For 13 crystals of space group P4_2/mnm that contain oxygen, the table gives the effective electron mass and density as calculated in VASP at the PBEsol level.

```
crystal  electron mass (mₑ)  density (g/cm³)
Nb2MnO6                 1.5             5.42
MgNb2O6                 1.3             4.98
CaNb2O6                 1.3             4.75
Ta2NiO6                 1.0             8.56
Ta2ZnO6                 0.9             8.41
Be3B2O6                 0.9             3.16
HfO2                    0.7             9.44
BeO                     0.6             2.90
MgP2O6                  0.5             4.17
MgO                     0.4             2.70
MgAs2O6                 0.3             5.22
MgSb2O6                 0.3             5.93
K2Zn6O7                 0.2             4.97
```

Sorting the rows by effective electron mass leaves the density without any recognisable pattern.